### Calculated values of work function and net spin moment per atom for films that contain oxygen

All values in the table below are results of calculations with r2SCAN in the unnamed code. They give the work function and net spin moment per atom of 11 films that contain oxygen. The crystal structures had previously been relaxed with PBEsol.

```
crystal         crystal structure                     film  work function (eV)  net moment per atom (μB)
HfVO4(001)                   P2_1                    5.0 Å               3.194                     0.167
VMnO4(100)                   Cmmm                   12.6 Å               6.586                     0.667
Ti3SeO5(110)                    –  10 Å, Se at the surface               5.650                     0.027
VO2(100)                   rutile                    9.1 Å               5.951                     0.333
Sr2HfRuO6(100)               I4/m                   11.2 Å               4.282                     0.200
CaRuO3(100)                  Pnma                    8.3 Å               4.347                     0.400
SrVPbO4(001)                    –  13 Å, Pb at the surface               3.002                     0.143
EuO(110)                rock salt                    3.5 Å               2.264                     3.500
BaSrVO4(001)                    –  13 Å, Ba at the surface               1.238                     0.142
Sr2FeClO3(100)             P4/nmm                    9.7 Å               3.062                     0.671
VWO4(100)                    Cmmm                    6.6 Å               4.687                     0.231
```

Within this table, the work function and the net spin moment per atom show no clear relation. The largest net spin moment per atom in the table belongs to EuO(110), with 3.500 μB, and the smallest to Ti3SeO5(110), with 0.027 μB.